**Effective hole mass, minimum direct gap and effective electron mass in a set of crystals that contain arsenic**

Here we look at 13 crystals that contain arsenic. Their effective hole mass, minimum direct gap and effective electron mass were calculated with r2SCAN+rVV10, using VASP, and are given in the table. We did not relax the structures in this step. They had already been relaxed with PBEsol. We did not need any calculation for the mean atomic mass, because it comes straight from the formula.

| crystal | hole mass (mₑ) | mean atomic mass (u) | minimum direct gap (eV) | electron mass (mₑ) |
|---|---|---|---|---|
| AlIn3SbAs3 (Pmm2) | 0.08 | 89.75 | 0.43 | 0.04 |
| In4AsP3 (P3m1) | 0.17 | 78.39 | 0.78 | 0.06 |
| Ga5SbAs2P2 (I-4m2) | 0.15 | 68.22 | 0.86 | 0.09 |
| AlIn2AsP2 (P3m1) | 0.21 | 65.58 | 1.51 | 0.10 |
| Al4Sb2AsP (Cm) | 0.25 | 57.17 | 1.29 | 0.34 |
| Al2GaBAs4 (P-42m) | 0.21 | 54.27 | 1.30 | 0.22 |
| RbMg4ScAs4 (P2/m) | 0.25 | 52.73 | 0.83 | 0.43 |
| LuAsO4 (I4_1/amd) | 2.62 | 52.31 | 4.39 | 0.43 |
| AuAsP2S7 (C2) | 0.79 | 50.75 | 1.39 | 0.48 |
| AlGa2AsP2 (P3m1) | 0.25 | 50.55 | 1.94 | 0.37 |
| AuAsP2O7 (C2) | 2.13 | 40.53 | 2.70 | 1.37 |
| Al2AsP (R3m) | 0.34 | 39.96 | 2.53 | 0.32 |
| YAsO4 (I4_1/a) | 1.81 | 37.97 | 4.53 | 0.50 |

YAsO4 comes out with the largest minimum direct gap in the table, 4.53 eV, while AlIn3SbAs3 has the smallest, 0.43 eV. Most of the time, the crystals whose mean atomic mass is higher are the ones whose minimum direct gap is smaller. AlIn2AsP2 and RbMg4ScAs4 depart from this pattern. The mean atomic mass is higher for AlIn2AsP2 (65.58 u) than for RbMg4ScAs4 (52.73 u), yet the minimum direct gap of AlIn2AsP2, at 1.51 eV, is larger than the 0.83 eV found for RbMg4ScAs4. We split the table into the 3 crystals that contain oxygen and the others. The mean minimum direct gap is 3.87 eV for the first group and 1.29 eV for the second. Whether all of these crystals can be made is not something these calculations answer, and a few exist only on paper.